**Computed formation energy and mean nearest-neighbour distance for crystals of space group P-6m2 that contain magnesium**

For 11 crystals of space group P-6m2 that contain magnesium, the table reports the formation energy and mean nearest-neighbour distance as calculated with PBEsol in VASP 6.6.1.

```
crystal	formation energy (eV/atom)	mean nearest-neighbour distance (Å)
NaMg14Ta	0.1361	3.06
CaMg4Sc	-0.0215	3.10
Mg14ZnSb	-0.0319	3.08
CaYbMg4	-0.1026	3.22
Mg3BiAs2P	-0.1475	2.56
MgSnN2	-0.3303	2.14
MgHgSe2	-0.6103	2.63
MgRh6P4	-0.8116	2.40
Mg2MoP2F	-1.0360	2.17
Mg3SeS2	-1.3223	2.62
Mg3ZnO4	-2.4282	2.01
```

The formation energy and the mean nearest-neighbour distance mostly rise together: a higher formation energy usually comes with a larger mean nearest-neighbour distance. Compared with Mg3SeS2, MgSnN2 has a higher formation energy (-0.3303 eV/atom against -1.3223 eV/atom) and still a mean nearest-neighbour distance that is smaller (2.14 Å against 2.62 Å). Another exception appears with CaYbMg4 and NaMg14Ta. Although NaMg14Ta has the higher formation energy, 0.1361 eV/atom compared with -0.1026 eV/atom for CaYbMg4, its mean nearest-neighbour distance of 3.06 Å is smaller than that of CaYbMg4, which is 3.22 Å. CaYbMg4 shows the largest mean nearest-neighbour distance in the table, at 3.22 Å, while Mg3ZnO4 shows the smallest mean nearest-neighbour distance, at 2.01 Å.